Below are densities of states near the Fermi level for 9 crystals of two elements. The values were computed with PBE+SOC, using FLEUR MaX-R8.1. Geometry relaxation was done separately, with PBE. Mean atomic mass: from the formula, not from the calculations.

```
crystal               mean atomic mass (u)  DOS within 0.2 eV of the Fermi level (states/eV per atom)
ScGe (Cmcm)                           58.8                                                        0.5
NiAs (zinc blende)                    66.8                                                        0.8
NiRu (R-3m)                           79.9                                                        1.4
InAg2 (P6_3/mmc)                     110.2                                                        0.3
Ag3Sn (Pmmn)                         110.6                                                        0.3
InPd (CsCl type)                     110.6                                                        0.4
Ga2Pt (antifluorite)                 111.5                                                        0.4
PtSn2 (fluorite)                     144.2                                                        0.4
YBi (rock salt)                      148.9                                                        0.2
```

As a tendency, density of states near the Fermi level is lower in crystals whose mean atomic mass is higher. Compare Ga2Pt and InAg2: mean atomic mass 111.5 u against 110.2 u, density of states near the Fermi level 0.4 states/eV per atom against 0.3 states/eV per atom. Here the higher mean atomic mass comes with a density of states near the Fermi level that is higher. Density of states near the Fermi level ranges from 0.2 states/eV per atom for YBi to 1.4 states/eV per atom for NiRu.